Here are 8 crystals with the rock-salt structure with their lattice parameter a, Fermi velocity and shear modulus. These values come from r2SCAN+rVV10 calculations run in VASP.

| crystal | a (Å) | mean Fermi velocity (×10⁵ m/s) | shear modulus (GPa) |
|---|---|---|---|
| EuTe | 6.49 | 1.539 | 25 |
| ZrSi | 5.39 | 4.686 | 50 |
| ZrAs | 5.45 | 7.737 | 68 |
| TiAs | 5.17 | 4.561 | 73 |
| ZrN | 4.58 | 10.524 | 159 |
| HfN | 4.50 | 11.252 | 171 |
| VN | 4.10 | 4.415 | 179 |
| TiN | 4.23 | 7.376 | 204 |

Of all the entries, EuTe has the lowest shear modulus (25 GPa), while TiN has the highest (204 GPa). On the whole, lattice parameter a and shear modulus move in opposite directions here. Where the lattice parameter a is larger, the shear modulus is usually lower. Compare ZrAs with ZrSi. Although ZrAs has the larger lattice parameter a, 5.45 Å against 5.39 Å, its shear modulus of 68 GPa is higher than that of ZrSi, 50 GPa. Splitting the table helps here: 4 crystals contain nitrogen, with a mean shear modulus of 178 GPa, while the others average 54 GPa. Take TiN 204 GPa, ZrN 159 GPa, HfN 171 GPa. Only one element changes, moving down the periodic table, yet the shear modulus goes up at some steps and down at others.